## Table of transverse speed of sound and elastic constant C12 for crystals of space group P4/mmm

Calculations with MACE-MPA-0 in MACE 0.3.16 were carried out for 12 crystals of space group P4/mmm, and the resulting transverse speed of sound and elastic constant C12 are collected below.

```
crystal     transverse speed of sound (km/s)  C12 (GPa)
Li5MoAs2N                               3.04      34.79
Ba3Nb2SnO9                              3.37      71.97
Ba2LuTaO6                               3.23      81.23
In2CO                                   2.66      89.37
TaAlPb2O6                               3.20     105.95
AlCo2Ag                                 2.64     109.12
ZrHfSiGe                                2.74     121.91
Ti2CoMo                                 2.38     124.51
TaAlIr2                                 2.75     161.14
GaCo4Ru3                                3.18     163.96
AlInPt6                                 1.95     179.30
Ta2FeRu                                 2.14     182.83
```

The transverse speed of sound and the elastic constant C12 tend to move in opposite directions, a higher transverse speed of sound usually being accompanied by a lower elastic constant C12. One departure from this is found for GaCo4Ru3 compared with In2CO. The transverse speed of sound is higher for GaCo4Ru3 (3.18 km/s against 2.66 km/s), but the elastic constant C12 is higher (163.96 GPa against 89.37 GPa). A similar transverse speed of sound does not imply a similar elastic constant C12: Ba2LuTaO6 and GaCo4Ru3, with 3.23 km/s and 3.18 km/s, have an elastic constant C12 of 81.23 GPa and 163.96 GPa, respectively.